Below are Fermi velocity, product of resistivity and mean free path and Drude plasma energy for 10 crystals of two elements. The values come from WC calculations run in FLEUR MaX-R8.1. These calculations used structures already relaxed with PBEsol. No calculation went into the mean atomic mass. It is taken from the formula.

| crystal | mean Fermi velocity (×10⁵ m/s) | resistivity × mean free path (×10⁻¹⁶ Ω m²) | mean atomic mass (u) | Drude plasma energy (eV) |
|---|---|---|---|---|
| LaH2 (fluorite) | 5.083 | 16.68 | 47.0 | 3.96 |
| CuPd (CsCl type) | 3.748 | 8.61 | 85.0 | 5.97 |
| YCu (CsCl type) | 5.843 | 11.04 | 76.2 | 5.27 |
| ZnAu (CsCl type) | 15.239 | 8.15 | 131.2 | 9.49 |
| YS (rock salt) | 8.933 | 9.70 | 60.5 | 6.97 |
| LaTe (rock salt) | 6.478 | 13.72 | 133.3 | 4.97 |
| ScSb (rock salt) | 6.971 | 37.64 | 83.4 | 3.03 |
| LaMg (CsCl type) | 3.738 | 14.45 | 81.6 | 3.82 |
| MoC (WC type) | 5.769 | 16.17 | 54.0 | 4.28 |
| AlRu (CsCl type) | 5.691 | 5.56 | 64.0 | 7.85 |

9.49 eV for ZnAu is the highest Drude plasma energy listed. The lowest is 3.03 eV, for ScSb. As a rule, where the Drude plasma energy is higher, the product of resistivity and mean free path is smaller. The tendency does not always hold. For LaH2, the Drude plasma energy is higher than for LaMg (3.96 eV against 3.82 eV), and still its product of resistivity and mean free path is larger (16.68 ×10⁻¹⁶ Ω m² against 14.45 ×10⁻¹⁶ Ω m²).